### Table: density and volume per atom for crystals of space group Pmmm

This page gives calculated density and volume per atom for 12 crystals of space group Pmmm. The calculations were done in VASP at the PBE level. Unlike the other columns, the mean atomic mass needs no calculation beyond the formula.

```json
[
  {"crystal": "SiGeSn2Te8", "mean atomic mass (u)": 113.2, "density (g/cm³)": 5.6, "volume per atom (Å³)": 33.5},
  {"crystal": "Cs2Ba2I3Cl3", "mean atomic mass (u)": 102.8, "density (g/cm³)": 3.2, "volume per atom (Å³)": 53.5},
  {"crystal": "Fe3W2MoGe2", "mean atomic mass (u)": 97.1, "density (g/cm³)": 11.5, "volume per atom (Å³)": 14.0},
  {"crystal": "Zr5Nb", "mean atomic mass (u)": 91.5, "density (g/cm³)": 6.8, "volume per atom (Å³)": 22.3},
  {"crystal": "Rb2SrSnIBr5", "mean atomic mass (u)": 90.4, "density (g/cm³)": 3.4, "volume per atom (Å³)": 43.8},
  {"crystal": "TaVSiGe", "mean atomic mass (u)": 83.2, "density (g/cm³)": 9.1, "volume per atom (Å³)": 15.1},
  {"crystal": "HfIr2WO8", "mean atomic mass (u)": 72.9, "density (g/cm³)": 10.4, "volume per atom (Å³)": 11.6},
  {"crystal": "TaBi2SbO8", "mean atomic mass (u)": 70.7, "density (g/cm³)": 8.0, "volume per atom (Å³)": 14.6},
  {"crystal": "V12AlSn3", "mean atomic mass (u)": 62.2, "density (g/cm³)": 6.9, "volume per atom (Å³)": 14.9},
  {"crystal": "Ba3HfF10", "mean atomic mass (u)": 55.7, "density (g/cm³)": 5.8, "volume per atom (Å³)": 16.0},
  {"crystal": "Ti3Al5", "mean atomic mass (u)": 34.8, "density (g/cm³)": 3.6, "volume per atom (Å³)": 16.0},
  {"crystal": "TiNbV2O8", "mean atomic mass (u)": 30.9, "density (g/cm³)": 4.8, "volume per atom (Å³)": 10.7}
]
```

- Of all crystals in the table, Fe3W2MoGe2 has the highest density (11.5 g/cm³) and Cs2Ba2I3Cl3 the lowest density (3.2 g/cm³).
- There is a rough trend that the volume per atom is smaller where the density is higher.
- TaVSiGe and TiNbV2O8 go the other way. Although the density of TaVSiGe (9.1 g/cm³) is higher than that of TiNbV2O8 (4.8 g/cm³), the volume per atom of TaVSiGe (15.1 Å³) is larger than that of TiNbV2O8 (10.7 Å³).
- Although the atoms in TaVSiGe take up more room than those in TiNbV2O8, TaVSiGe is denser because its mean atomic mass is higher: 83.2 u compared with 30.9 u.
- The 3 crystals that contain germanium have a mean density of 8.7 g/cm³, the others one of 5.9 g/cm³.